# Table of lattice parameter a, effective electron mass and effective hole mass for crystals of space group P3m1 that contain sulfur

The table contains 9 crystals of space group P3m1 that contain sulfur together with their lattice parameter a, effective electron mass and effective hole mass, which were calculated with PBE+D3(BJ) in CP2K. Unlike the other columns, the mean atomic mass did not come from the calculations, since it follows from the formula alone.

```
crystal,mean atomic mass (u),a (Å),electron mass (mₑ),hole mass (mₑ)
Sn3SeS5,66.2,3.7330,0.3,0.469
SnSeS,76.6,3.7904,0.3,0.582
AlAgS2,49.7,3.4774,0.2,0.746
CdZnS2,60.5,3.9610,0.1,0.470
Zn3SeS2,56.5,3.8782,0.1,0.324
Ga4Se3S,68.5,3.7343,0.1,0.257
ZnCd2HgS4,77.4,4.0657,0.1,0.266
GaIn3Se3S,85.4,3.9312,0.1,0.141
In4Se3S,91.0,4.0028,0.1,0.143
```

ZnCd2HgS4 had the largest lattice parameter a of all the crystals, 4.0657 Å, whereas the lattice parameter a of AlAgS2 was the smallest, 3.4774 Å. I found that a larger effective electron mass usually went together with a smaller lattice parameter a. An exception to this was SnSeS: its effective electron mass (0.3 mₑ) was larger than that of AlAgS2 (0.2 mₑ), but its lattice parameter a (3.7904 Å) was larger than that of AlAgS2 (3.4774 Å). The 3 crystals that contain zinc had a mean lattice parameter a of 3.9683 Å, while the mean for the remaining crystals was 3.7782 Å.